## Calculated mean nearest-neighbour distance and surface energy for films with (010) faces that contain oxygen

For 11 films with (010) faces that contain oxygen, the mean nearest-neighbour distance and surface energy were calculated with r2SCAN using VASP, and the results are collected in the table.

| crystal | crystal structure | film | mean nearest-neighbour distance (Å) | surface energy (J/m²) |
|---|---|---|---|---|
| SiGeN2O(010) | Cc | 11.3 Å | 1.6815 | 2.01 |
| SiGeO4(010) | Pc | 21.2 Å | 1.6458 | 1.67 |
| Au2O3(010) | Fdd2 | 9.6 Å | 1.9762 | 1.42 |
| ZrGeO4(010) | P2_1/c | 7.0 Å | 1.8707 | 1.25 |
| IrWO4(010) | Cmmm | 6.7 Å | 1.9648 | 1.23 |
| SrSO3(010) | P2_1/m | 10.5 Å | 1.7290 | 0.65 |
| TaVO5(010) | P2_1/m | 5.6 Å | 1.7715 | 0.62 |
| Na2SeO4(010) | Fddd | 7.8 Å | 1.8344 | 0.46 |
| NaNO2(010) | Imm2 | 10.8 Å | 1.5352 | 0.45 |
| MgV2O6(010) | C2/m | 3.5 Å | 1.7229 | 0.44 |
| CsO(010) | Immm | 9.5 Å | 2.2051 | 0.21 |

No clear connection between the mean nearest-neighbour distance and the surface energy was found in this set. The surface energy ranged from 0.21 J/m² for CsO(010) to 2.01 J/m² for SiGeN2O(010), so these two crystals had the lowest and the highest surface energy in the set.